Crystals of space group Pm: volume per atom and Poisson's ratio

For 14 crystals of space group Pm, the volume per atom and Poisson's ratio were calculated with MACE-MPA-0+D3(BJ), using MACE. The results are gathered in the table below.

| crystal | volume per atom (Å³) | Poisson's ratio |
|---|---|---|
| ZrHfTi2S8 | 18.4 | 0.31 |
| MgSn5O6 | 18.0 | 0.32 |
| Mg2Zn4Ga3InO12 | 11.8 | 0.37 |
| ZrTiP2Cl2 | 23.1 | 0.29 |
| AlGa2InSbP3 | 23.4 | 0.32 |
| ZnGa6SiN8 | 11.2 | 0.25 |
| Al2GaIn5Sb2P6 | 25.4 | 0.35 |
| In4Se3S | 29.4 | 0.26 |
| MgZn2GaInO6 | 12.1 | 0.36 |
| Sb8TeSe5S6 | 26.2 | 0.30 |
| Bi4Sb4TeSe5S6 | 26.5 | 0.30 |
| HfSiGeSnO8 | 10.5 | 0.27 |
| Th2Se3S3 | 26.4 | 0.31 |
| Ga4Sb2AsP | 24.9 | 0.28 |

The volume per atom ranges from 10.5 Å³ for HfSiGeSnO8 to 29.4 Å³ for In4Se3S. The volume per atom and the Poisson's ratio seem to vary independently of each other in this table. The mean volume per atom is 11.7 Å³ for the 3 crystals that contain zinc, and 22.9 Å³ for those that do not.